The table below lists the longitudinal speed of sound, Debye temperature, Poisson's ratio and volume per atom of 8 crystals that contain vanadium, all of which were calculated with r2SCAN in the unnamed plane-wave code.

| crystal | structure | longitudinal speed of sound (km/s) | elastic Debye temperature (K) | Poisson's ratio | volume per atom (Å³) |
|---|---|---|---|---|---|
| VNi4Mo | Pmmn | 6.452 | 490.80 | 0.3186 | 11.56 |
| VCu2 | Immm | 5.535 | 367.03 | 0.3718 | 11.96 |
| V3Rh5 | Amm2 | 6.319 | 464.27 | 0.3105 | 13.42 |
| HfNbV2N4 | P-6m2 | 7.846 | 698.35 | 0.2505 | 9.84 |
| V2CrFe | Heusler | 7.445 | 589.22 | 0.2924 | 11.76 |
| Li3VS4 | P-43m | 3.687 | 229.25 | 0.2760 | 26.09 |
| Ta5V3N8 | Amm2 | 7.278 | 659.89 | 0.2331 | 9.89 |
| VPdPt | Pmmm | 5.240 | 372.66 | 0.3174 | 14.24 |

The volume per atom and the longitudinal speed of sound broadly move in opposite directions, so that crystals whose volume per atom is larger usually have a lower longitudinal speed of sound. Not all crystals follow the trend, as V3Rh5 and VCu2 show. The volume per atom is larger for V3Rh5 (13.42 Å³ versus 11.96 Å³), but the longitudinal speed of sound of V3Rh5, 6.319 km/s, is higher than that of VCu2, 5.535 km/s. The volume per atom spans a range from 9.84 Å³ for HfNbV2N4 up to 26.09 Å³ for Li3VS4.